Each of the 18 crystals of three elements in this table has its effective hole mass and band gap given, calculated with WC in FLEUR. All structures were first relaxed with PBEsol. The calculations here then started from them.

| crystal | structure | hole mass (mₑ) | band gap (eV) |
|---|---|---|---|
| CdPb3Te4 | R-3m | 0.24 | 0.30 |
| HgPbSe2 | P3m1 | 0.51 | 0.32 |
| Sc3InN4 | Cmmm | 0.43 | 0.71 |
| NaLiS2 | P6_3/mmc | 0.71 | 0.85 |
| TiCoBi | half-Heusler | 0.66 | 0.93 |
| Al3SbAs2 | I-4m2 | 0.20 | 1.09 |
| B4PN3 | Cm | 0.35 | 1.13 |
| KNbO2 | P6_3/mmc | 0.53 | 1.22 |
| CaPbSe2 | R-3m | 0.27 | 1.26 |
| NbCu3Se4 | P-43m | 0.58 | 1.33 |
| SrPbSe2 | R-3m | 0.32 | 1.36 |
| NaLaSe2 | R-3m | 1.15 | 2.06 |
| CsInO2 | P6_3/mmc | 0.84 | 2.10 |
| Al2GaN3 | Immm | 0.70 | 2.64 |
| Cs4HF3 | Pm-3m | 0.55 | 2.74 |
| Si3SnO8 | Immm | 1.36 | 3.53 |
| K4I3Cl | Im-3m | 0.74 | 3.54 |
| CaTa2O6 | P-31m | 2.01 | 4.20 |

Crystals with a larger effective hole mass mostly have a larger band gap too. Compare NaLiS2 and SrPbSe2. The effective hole mass of NaLiS2 is larger, 0.71 mₑ against 0.32 mₑ, but its band gap is smaller: 0.85 eV against 1.36 eV. HgPbSe2 against Al3SbAs2 is another exception. HgPbSe2 has the larger effective hole mass, 0.51 mₑ against 0.20 mₑ, yet its band gap is smaller: 0.32 eV against 1.09 eV. The effective hole mass ranges from 0.20 mₑ for Al3SbAs2 up to 2.01 mₑ for CaTa2O6.